### Cadmium-doped crystals: change in volume per atom and distance to the site's neighbours

In this exercise we look at 10 cadmium-doped crystals. Their change in volume per atom and distance to the site's neighbours were calculated with PBEsol, using VASP, and are listed in the table.

| crystal | crystal structure | defect | change in volume (%) | mean distance to neighbours (Å) |
|---|---|---|---|---|
| LiMg7 | P-6m2 | Cd-doped, +0.5% biaxial strain in the (0001) plane, cell of 24 atoms | -0.52 | 3.1353 |
| Ga2InSb2As | I-4m2 | Cd-doped, cell of 30 atoms | -0.97 | 2.7307 |
| AlGaSbAs | P3m1 | Cd-doped, cell of 48 atoms | 0.49 | 2.6834 |
| RuBiO3 | R3c | Cd-doped, cell of 30 atoms | -0.68 | 2.4995 |
| YSc5N6 | P-3m1 | Cd-doped, cell of 36 atoms | 1.05 | 2.4010 |
| NaNO3 | R-3c | Cd-doped, cell of 40 atoms | -0.36 | 2.3405 |
| Sc2Ga2InN5 | R3m | Cd-doped, cell of 40 atoms | 1.75 | 2.2978 |
| NiO | R-3m | Cd-doped, cell of 28 atoms | 3.38 | 2.2450 |
| NaGaSi2O6 | C2/c | Cd-doped, cell of 40 atoms | 3.15 | 2.2145 |
| Al2Ga3InN6 | P-4m2 | Cd-doped, cell of 48 atoms | 0.09 | 2.1900 |

At the top of the range of change in volume per atom is Cd-doped NiO with 3.38 %. At the bottom is Cd-doped Ga2InSb2As with -0.97 %. A larger distance to the site's neighbours mostly goes with a smaller change in volume per atom in this table. The tendency does not hold for Cd-doped Sc2Ga2InN5 and Cd-doped Al2Ga3InN6: Cd-doped Sc2Ga2InN5 has the larger distance to the site's neighbours, 2.2978 Å against 2.1900 Å, but a larger change in volume per atom, 1.75 % against 0.09 %. The distance to the site's neighbours of Cd-doped NaGaSi2O6 (2.2145 Å) is close to that of Cd-doped Al2Ga3InN6 (2.1900 Å). Their change in volume per atom, however, differs clearly: 3.15 % for Cd-doped NaGaSi2O6, 0.09 % for Cd-doped Al2Ga3InN6.